## Calculated mean nearest-neighbour distance and density of states near the Fermi level of crystals that contain cadmium

With GPAW, the mean nearest-neighbour distance and density of states near the Fermi level were computed at the PBEsol level for 8 crystals that contain cadmium, which are collected in the following table.

```
crystal             mean nearest-neighbour distance (Å)  DOS within 0.2 eV of the Fermi level (states/eV per atom)
CdCu3S4 (Amm2)                                    2.271                                                        0.8
Sc6CdB2Sb (P4/mmm)                                2.488                                                        0.7
Li2Ga2CdSn (R3m)                                  2.708                                                        0.4
Mg2CdAu (Heusler)                                 2.884                                                        0.3
AlCd (CsCl type)                                  2.948                                                        0.4
CaCd2 (Imma)                                      2.977                                                        0.6
Mg2CdBi2 (P-3m1)                                  2.979                                                        0.3
LuCd (CsCl type)                                  3.120                                                        0.8
```

Of all entries, LuCd has the largest mean nearest-neighbour distance, at 3.120 Å, and CdCu3S4 the smallest, at 2.271 Å. From these values, no systematic dependence of the density of states near the Fermi level on the mean nearest-neighbour distance can be identified. The mean nearest-neighbour distance of CaCd2 is 2.977 Å and that of Mg2CdBi2 is 2.979 Å, so the two are close in this respect. Their density of states near the Fermi level, however, is 0.6 states/eV per atom and 0.3 states/eV per atom respectively.